Exercise: comparing outward shift of the neighbours and maximum shift of a host atom across boron vacancies

The table below lists the outward shift of the neighbours and maximum shift of a host atom of 11 boron vacancies, all calculated with SevenNet-0 in SevenNet.

```
crystal,crystal structure,defect,mean outward shift of neighbours (Å),max. shift of a host atom (Å)
YB2C2,P4/mbm,"B vacancy, cell of 39 atoms",0.1,0.18
AlInB4N6,Cm,"B vacancy (site 2 of 4), cell of 35 atoms",0.3,0.80
MnB2,P6/mmm,"B vacancy, cell of 23 atoms",0.0,0.11
BN,wurtzite,"B vacancy, cell of 35 atoms",0.2,0.17
CrMoB8,C2/m,"B vacancy (site 2 of 4), cell of 29 atoms",0.0,0.18
GaB5PN5,P3m1,"B vacancy (site 1 of 5), cell of 47 atoms",0.1,0.10
YB6,Pm-3m,"B vacancy, cell of 27 atoms",-0.1,0.27
WB2,P6_3/mmc,"B vacancy (site 1 of 3), cell of 47 atoms",0.1,0.08
AlB7N8,Cm,"B vacancy (site 3 of 7), cell of 47 atoms",0.2,0.18
GaB6As,C2,"B vacancy (site 12 of 12), cell of 31 atoms",-0.1,0.40
RuB2,Pmmn,"B vacancy, cell of 23 atoms",0.0,0.07
```

If we sort by maximum shift of a host atom, the B vacancy in AlInB4N6 comes out on top with 0.80 Å and the B vacancy in RuB2 ends up last with 0.07 Å. The maximum shift of a host atom and the outward shift of the neighbours do not seem to follow each other here in any clear way.